**Computed distance to the site's neighbours and change in volume per atom for a set of selenium-doped crystals that contain tellurium**

Each row gives the calculated distance to the site's neighbours and change in volume per atom for one of 7 selenium-doped crystals that contain tellurium. The calculations used Stillinger-Weber, run in LAMMPS 22 Jul 2025.

```
crystal,crystal structure,defect,mean distance to neighbours (Å),change in volume (%)
Zn3CdTeS3,P3m1,"Se-doped, cell of 32 atoms",2.456,-1.632
ZnCd2Hg3Te3S3,Cm,"Se-doped, cell of 36 atoms",2.468,0.637
ZnTe,zinc blende,"Se-doped, cell of 32 atoms",2.491,-1.414
Hg2TeS,R3m,"Se-doped, cell of 28 atoms",2.622,-1.259
Cd2Hg4Te3S3,P3m1,"Se-doped, cell of 36 atoms",2.653,0.656
HgTe,zinc blende,"Se-doped, cell of 32 atoms",2.663,-1.118
Cd2HgTe3,P3m1,"Se-doped, cell of 24 atoms",2.669,-1.615
```

The data give no clear trend of change in volume per atom with distance to the site's neighbours. Crystals that contain sulfur, 4 in number, show a mean change in volume per atom of -0.399 %, while the others show -1.382 %.